Calculated mean nearest-neighbour distance, effective electron mass and minimum direct gap of crystals of four elements

The calculations covered 17 crystals of four elements. They were done in VASP 6.6.1 with PBEsol. The table records the mean nearest-neighbour distance, effective electron mass and minimum direct gap for each.

\begin{tabular}{lrrrr}
\hline
crystal & structure & mean nearest-neighbour distance (Å) & electron mass (mₑ) & minimum direct gap (eV) \\
\hline
Ba2LaAg5Te6 & C2/m & 2.877 & 0.501 & 1.06 \\
ZnCd3Te2Se2 & Amm2 & 2.610 & 0.052 & 0.39 \\
Mg5TeSe2S2 & I4mm & 2.596 & 0.375 & 1.77 \\
KGaTeS & R3m & 2.482 & 0.124 & 0.67 \\
ScAgSeS & Cc & 2.479 & 0.891 & 1.91 \\
Zn2InAgS4 & I-42m & 2.372 & 0.127 & 0.99 \\
YScGaN3 & P3m1 & 2.239 & 0.347 & 1.72 \\
Be2InCuS4 & I-42m & 2.191 & 0.258 & 1.65 \\
SrCaSn2O6 & Fm-3m & 2.189 & 0.208 & 1.48 \\
LaLuSc2O6 & P-3m1 & 2.103 & 0.930 & 3.06 \\
ScAl2GaN4 & R-3m & 2.082 & 0.458 & 2.14 \\
TiCd2SnO6 & R3 & 2.025 & 0.323 & 2.30 \\
KYTi2O6 & Amm2 & 2.007 & 1.192 & 2.74 \\
YScGa2N4 & Pm & 1.997 & 0.278 & 1.93 \\
Y2AlGaN4 & Cm & 1.988 & 0.199 & 1.37 \\
MgZnGa4O8 & F-43m & 1.979 & 0.255 & 2.94 \\
ZrHf2GeO8 & P-42m & 1.953 & 1.433 & 3.99 \\
\hline
\end{tabular}

The largest mean nearest-neighbour distance belonged to Ba2LaAg5Te6. It came to 2.877 Å. The smallest belonged to ZrHf2GeO8, at 1.953 Å. Mean nearest-neighbour distance and minimum direct gap tended to move in opposite directions. A larger mean nearest-neighbour distance usually came with a smaller minimum direct gap.

ScAgSeS went against this. Its mean nearest-neighbour distance was larger than that of Y2AlGaN4 (2.479 Å against 1.988 Å). Yet its minimum direct gap was larger: 1.91 eV against 1.37 eV. By mean nearest-neighbour distance, Y2AlGaN4 and MgZnGa4O8 were almost twins, with 1.988 Å and 1.979 Å. By minimum direct gap they were not, with 1.37 eV and 2.94 eV.